Listed here are 9 films that contain aluminium with their band gap, surface energy, electron affinity and ionisation energy, as calculated with PBE in ABINIT 10.8.3.

| crystal | crystal structure | film | band gap (eV) | surface energy (J/m²) | electron affinity (eV) | ionisation energy (eV) |
|---|---|---|---|---|---|---|
| Al4C3(10-11) | R-3m | 5.8 Å | 1.685 | 1.467 | 2.588 | 4.27 |
| AlB2P3(11-20) | P3m1 | 8.5 Å | 0.470 | 0.834 | 4.703 | 5.17 |
| AlAs(110) | zinc blende | 16.2 Å | 1.030 | 0.714 | 4.288 | 5.32 |
| AlGaIn2N4(010) | Cm | 6.7 Å | 1.043 | 1.393 | 4.439 | 5.48 |
| AlN(10-10) | wurtzite | 5.4 Å | 2.492 | 1.991 | 3.178 | 5.67 |
| AlB2N3(100) | I-4m2 | 5.4 Å | 2.151 | 0.547 | 3.571 | 5.72 |
| Al5AsP4(11-20) | R3m | 3.9 Å | 2.213 | 0.668 | 3.742 | 5.96 |
| AlH3(010) | Pnnm | 7.4 Å | 2.965 | 0.260 | 4.010 | 6.97 |
| Al2O3(11-20) | R-3 | 7.3 Å | 3.550 | 1.661 | 3.708 | 7.26 |

A higher ionisation energy mostly goes with a larger band gap in this table. The tendency does not hold for AlAs(110) and Al4C3(10-11): with 5.32 eV the ionisation energy of AlAs(110) is higher than the 4.27 eV of Al4C3(10-11), while the band gap of AlAs(110), 1.030 eV, is smaller than that of Al4C3(10-11), 1.685 eV. No crystal here exceeds the ionisation energy of Al2O3(11-20), which is 7.26 eV, and none falls below that of Al4C3(10-11), which is 4.27 eV.